**Distance to the site's neighbours, density of states near the Fermi level and change in volume per atom in a set of point defects in crystals that contain nickel**

Here are 17 point defects in crystals that contain nickel. The columns show distance to the site's neighbours, density of states near the Fermi level and change in volume per atom. These are calculated values. The method is PBE, and the program is the unnamed code.

```
crystal       crystal structure                                                                defect  mean distance to neighbours (Å)  DOS within 0.4 eV of the Fermi level (states/eV per atom)  change in volume (%)
Zr2Ni                    I4/mcm                                            Ti-doped, cell of 24 atoms                             3.12                                                      1.199                  −1.1
TiNi                     P2_1/m                     12.5% Ag, −1.5% biaxial strain in the (010) plane                             2.72                                                      1.016                   2.7
Cd2Ni3Sn2                  C2/m                                                                25% In                             2.70                                                      0.635                   0.0
VNiPt                      Imm2                                                              11.1% Li                             2.67                                                      0.838                   0.2
Al7Ni6Ru                 P4/mmm                                                              16.7% Fe                             2.66                                                      0.509                  −0.4
AlNi                       R-3m  Cu-doped, +1.6% biaxial strain in the (0001) plane, cell of 32 atoms                             2.66                                                      0.484                   0.5
Ni3Pt2                     C2/m                                            Fe-doped, cell of 30 atoms                             2.63                                                      1.382                   0.3
Al2CoNi                 Heusler                                            Pd-doped, cell of 32 atoms                             2.57                                                      0.543                   1.6
Ni2SiGe                  Pmc2_1                                                                25% Co                             2.56                                                      0.490                  −0.3
Ni3PtSi2Ge2                Amm2                                                              12.5% Sb                             2.55                                                      0.341                   2.0
MnNiP                     P-62m                                            Se-doped, cell of 27 atoms                             2.51                                                      0.692                   2.3
Fe2Ni5                     Immm                                                                 4% Co                             2.50                                                      1.041                   0.0
Ni3Pd2Pt3Si4                 Pm                                            Ge-doped, cell of 24 atoms                             2.50                                                      0.222                   1.1
Ni3Sn2Sb2                  C2/m                         10% Si, −1% biaxial strain in the (001) plane                             2.47                                                      0.438                  −1.1
Ni4SiGe3                     Pm                                                              16.7% Al                             2.45                                                      0.304                  −0.5
Co2NiSi6                 I4/mmm                                            Cu-doped, cell of 36 atoms                             2.40                                                      0.230                   0.7
Co3NiSi8                   Pmmm                                            As-doped, cell of 24 atoms                             2.34                                                      0.265                   1.2
```

The top value of the density of states near the Fermi level belongs to Fe-doped Ni3Pt2: 1.382 states/eV per atom. The bottom value belongs to Ge-doped Ni3Pd2Pt3Si4: 0.222 states/eV per atom. The density of states near the Fermi level and the distance to the site's neighbours tend to rise together. A higher density of states near the Fermi level usually comes with a larger distance to the site's neighbours. Some crystals may not follow.

Not every pair fits. Fe2Ni5 with 4% Co has the higher density of states near the Fermi level, 1.041 states/eV per atom compared with 0.484 states/eV per atom for Cu-doped AlNi. Its distance to the site's neighbours, 2.50 Å, is smaller than the 2.66 Å of Cu-doped AlNi. Consider the crystals that contain silicon. There are 6 of them. On average their density of states near the Fermi level is 0.309 states/eV per atom, against 0.798 states/eV per atom for the others.